# Calculated net spin moment per atom, effective hole mass and formation energy of crystals that contain nickel

The table lists net spin moment per atom, effective hole mass and formation energy for 9 crystals that contain nickel. All values were calculated with PBE in VASP.

```
crystal	structure	net moment per atom (μB)	hole mass (mₑ)	formation energy (eV/atom)
TiZnNiO4	Imma	0.3	1.433	-1.921
ZnNiC2O6	R-3	0.2	2.095	-1.286
CaNi2O4	I4_1/a	0.3	2.506	-1.388
Na2NiCl4	Pbam	0.3	2.317	-1.292
CaNiO2	R-3m	0.5	0.999	-1.756
KNiO2	I-42d	0.0	3.246	-1.054
Ca2NiWO6	I4/m	0.2	0.736	-2.299
Zn2NiO3	P-3m1	0.0	1.447	-1.055
Na2NiO2	I4/mmm	0.4	2.844	-1.142
```

On the whole, effective hole mass follows formation energy: where the formation energy is higher, the effective hole mass tends to be larger. Zn2NiO3 and CaNi2O4 go against this: Zn2NiO3 has the higher formation energy of the two (−1.055 eV/atom against −1.388 eV/atom), yet its effective hole mass is smaller, 1.447 mₑ against 2.506 mₑ. The 3 crystals that contain calcium have a mean effective hole mass of 1.414 mₑ, the others one of 2.230 mₑ. KNiO2 and Zn2NiO3 match closely in formation energy (−1.054 eV/atom, −1.055 eV/atom) and still differ clearly in effective hole mass (3.246 mₑ, 1.447 mₑ). The effective hole mass is largest for KNiO2 and smallest for Ca2NiWO6, at 3.246 mₑ and 0.736 mₑ respectively.